Below are the calculated mean nearest-neighbour distance and surface energy of 9 films that contain potassium. All values come from SevenNet-l3i5 calculations in SevenNet.

| crystal | crystal structure | film | mean nearest-neighbour distance (Å) | surface energy (J/m²) |
|---|---|---|---|---|
| KAgBr2(10-10) | P-3m1 | 14.7 Å | 2.963 | 0.071 |
| KAg2SbTe4(100) | I-42m | 7.3 Å | 2.837 | 0.083 |
| K4HfCS6(010) | Imm2 | 11.3 Å | 2.400 | 0.197 |
| KZn2Ga2(100) | P4/nmm | 4.4 Å | 2.737 | 0.326 |
| KYF4(11-20) | R-3m | 7.9 Å | 2.271 | 0.381 |
| KCaCO3F(11-20) | P-6m2 | 5.2 Å | 1.798 | 0.418 |
| KNaF2(11-20) | R-3m | 8.7 Å | 2.375 | 0.424 |
| KLaTi2O6(100) | I-42m | 11.1 Å | 2.003 | 0.720 |
| KLaHf2O6(100) | I-42m | 11.4 Å | 2.134 | 0.988 |

In this set, KAgBr2(10-10) has the lowest surface energy, 0.071 J/m², and KLaHf2O6(100) the highest, 0.988 J/m². In general, the mean nearest-neighbour distance is smaller where the surface energy is higher. KLaHf2O6(100) and KCaCO3F(11-20) run against this tendency. The surface energy is 0.988 J/m² for KLaHf2O6(100) and 0.418 J/m² for KCaCO3F(11-20), but the mean nearest-neighbour distance of KLaHf2O6(100), 2.134 Å, is larger than that of KCaCO3F(11-20), 1.798 Å. Crystals that contain oxygen, 3 in this table, reach a mean surface energy of 0.709 J/m². The remaining crystals have a mean of 0.247 J/m². The surface energy hardly distinguishes KCaCO3F(11-20) from KNaF2(11-20), at 0.418 J/m² and 0.424 J/m². The mean nearest-neighbour distance, at 1.798 Å and 2.375 Å, does.